This table covers 16 crystals that contain gallium. Their mean nearest-neighbour distance, longitudinal speed of sound and Young's modulus come from MACE-MPA-0 calculations run in MACE.

```json
[
  {"crystal": "AlGa2InSb4", "structure": "Pm", "mean nearest-neighbour distance (Å)": 2.70, "longitudinal speed of sound (km/s)": 3.93, "Young's modulus (GPa)": 59.9},
  {"crystal": "GaInTeSe", "structure": "C2", "mean nearest-neighbour distance (Å)": 2.71, "longitudinal speed of sound (km/s)": 2.22, "Young's modulus (GPa)": 22.9},
  {"crystal": "Ga2Fe", "structure": "P4/mmm", "mean nearest-neighbour distance (Å)": 2.53, "longitudinal speed of sound (km/s)": 4.50, "Young's modulus (GPa)": 110.5},
  {"crystal": "V12GaSi3", "structure": "Fm-3", "mean nearest-neighbour distance (Å)": 2.38, "longitudinal speed of sound (km/s)": 6.26, "Young's modulus (GPa)": 179.7},
  {"crystal": "LaSc2GaO6", "structure": "R3", "mean nearest-neighbour distance (Å)": 2.07, "longitudinal speed of sound (km/s)": 6.55, "Young's modulus (GPa)": 163.1},
  {"crystal": "Ba2TaGaO6", "structure": "Fm-3m", "mean nearest-neighbour distance (Å)": 2.20, "longitudinal speed of sound (km/s)": 5.73, "Young's modulus (GPa)": 199.3},
  {"crystal": "AlGaCd3SnO8", "structure": "Cm", "mean nearest-neighbour distance (Å)": 2.02, "longitudinal speed of sound (km/s)": 5.48, "Young's modulus (GPa)": 103.9},
  {"crystal": "Sc6Ga2O", "structure": "Fm-3m", "mean nearest-neighbour distance (Å)": 2.39, "longitudinal speed of sound (km/s)": 5.80, "Young's modulus (GPa)": 118.0},
  {"crystal": "GaSb", "structure": "zinc blende", "mean nearest-neighbour distance (Å)": 2.69, "longitudinal speed of sound (km/s)": 3.94, "Young's modulus (GPa)": 64.8},
  {"crystal": "GdAl2GaO6", "structure": "Cm", "mean nearest-neighbour distance (Å)": 1.88, "longitudinal speed of sound (km/s)": 6.39, "Young's modulus (GPa)": 142.2},
  {"crystal": "Ga4SiGeS2", "structure": "I-4", "mean nearest-neighbour distance (Å)": 2.41, "longitudinal speed of sound (km/s)": 4.76, "Young's modulus (GPa)": 66.4},
  {"crystal": "GaCo4Ru3", "structure": "P4/mmm", "mean nearest-neighbour distance (Å)": 2.57, "longitudinal speed of sound (km/s)": 5.88, "Young's modulus (GPa)": 265.2},
  {"crystal": "AlGa2InO6", "structure": "P-3m1", "mean nearest-neighbour distance (Å)": 1.98, "longitudinal speed of sound (km/s)": 6.89, "Young's modulus (GPa)": 187.7},
  {"crystal": "ScAlGa2N4", "structure": "P2/m", "mean nearest-neighbour distance (Å)": 2.11, "longitudinal speed of sound (km/s)": 7.88, "Young's modulus (GPa)": 260.9},
  {"crystal": "GaAgHg2Te4", "structure": "I-42m", "mean nearest-neighbour distance (Å)": 2.76, "longitudinal speed of sound (km/s)": 2.83, "Young's modulus (GPa)": 35.0},
  {"crystal": "GaAlSb2", "structure": "P3m1", "mean nearest-neighbour distance (Å)": 2.69, "longitudinal speed of sound (km/s)": 4.25, "Young's modulus (GPa)": 66.0}
]
```

Where the longitudinal speed of sound is higher, the Young's modulus is usually higher too. GdAl2GaO6 and Ba2TaGaO6 run against this tendency: GdAl2GaO6 has the higher longitudinal speed of sound (6.39 km/s against 5.73 km/s), yet its Young's modulus is lower, 142.2 GPa against 199.3 GPa. A mean longitudinal speed of sound of 6.74 km/s holds for the 3 crystals that contain scandium. The remaining ones average 4.85 km/s. The longitudinal speed of sound barely differs between Sc6Ga2O (5.80 km/s) and GaCo4Ru3 (5.88 km/s), while the Young's modulus does: 118.0 GPa against 265.2 GPa. Of all entries, ScAlGa2N4 reaches the highest longitudinal speed of sound (7.88 km/s) and GaInTeSe the lowest (2.22 km/s).